Change in volume per atom, distance to the site's neighbours and density of states near the Fermi level of point defects in crystals that contain germanium from calculation

Calculations with PBEsol in VASP provided the change in volume per atom, distance to the site's neighbours and density of states near the Fermi level of the 8 point defects in crystals that contain germanium listed here.

<table>
<tr><th>crystal</th><th>crystal structure</th><th>defect</th><th>change in volume (%)</th><th>mean distance to neighbours (Å)</th><th>DOS within 0.4 eV of the Fermi level (states/eV per atom)</th></tr>
<tr><td>MnAlGe</td><td>P4/nmm</td><td>12.5% Co</td><td>-0.494</td><td>2.58</td><td>0.52</td></tr>
<tr><td>Si4GeC3</td><td>Amm2</td><td>P-doped, cell of 32 atoms</td><td>-1.233</td><td>2.17</td><td>0.13</td></tr>
<tr><td>Si7Ge</td><td>R3</td><td>N-doped, cell of 32 atoms</td><td>-4.859</td><td>1.94</td><td>0.20</td></tr>
<tr><td>PtGe2</td><td>Pnnm</td><td>As-doped, cell of 24 atoms</td><td>0.156</td><td>2.52</td><td>0.35</td></tr>
<tr><td>GeSn2Te4</td><td>P-1</td><td>Bi-doped, cell of 35 atoms</td><td>0.826</td><td>3.11</td><td>0.38</td></tr>
<tr><td>Ge5Sn7</td><td>Pmm2</td><td>10% As</td><td>0.614</td><td>2.64</td><td>0.14</td></tr>
<tr><td>PdPt3Si3Ge</td><td>Pm</td><td>8.33% As, +1.5% biaxial strain in the (100) plane</td><td>0.581</td><td>2.67</td><td>0.30</td></tr>
<tr><td>Si3Ge2Sn2C3</td><td>P3m1</td><td>25% Al</td><td>0.065</td><td>2.43</td><td>0.12</td></tr>
</table>

Crystals with a larger distance to the site's neighbours mostly have a larger change in volume per atom as well. MnAlGe with 12.5% Co and As-doped PtGe2 run against this tendency. The distance to the site's neighbours is 2.58 Å for MnAlGe with 12.5% Co and 2.52 Å for As-doped PtGe2, but the change in volume per atom of MnAlGe with 12.5% Co, -0.494 %, is smaller than that of As-doped PtGe2, 0.156 %. The largest change in volume per atom belongs to Bi-doped GeSn2Te4 (0.826 %). The smallest belongs to N-doped Si7Ge (-4.859 %). Averaged over the 3 crystals that contain tin, the change in volume per atom is 0.502 %, compared with -1.170 % for the rest.